# Crystals of space group Fm-3m: calculated minimum direct gaps

Calculated values of minimum direct gaps are reported here for 8 crystals of space group Fm-3m. They were obtained with Quantum ESPRESSO at the PBE level. The atomic positions and cell parameters used were those obtained from a previous PBEsol relaxation. We note that the mean atomic mass follows from the composition and was not computed.

```
crystal,mean atomic mass (u),minimum direct gap (eV)
Rb2ScTlCl6,63.30,3.2
Ca2OsH6,30.71,2.8
Ba2ZrTiO6,50.97,2.4
InTl2BiF6,84.65,1.4
Rb2TlSbCl6,70.98,1.3
Cs2InAgCl6,70.12,0.9
Rb2InAgCl6,60.63,0.9
K2InAgCl6,51.36,0.9
```

No clear relation between the mean atomic mass and the minimum direct gap is apparent in this table. The mean minimum direct gap is 1.0 eV for the 4 crystals that contain indium and 2.4 eV for those that do not.

The calculations say nothing about whether all of these crystals can be made. Some of them have so far been described only on paper.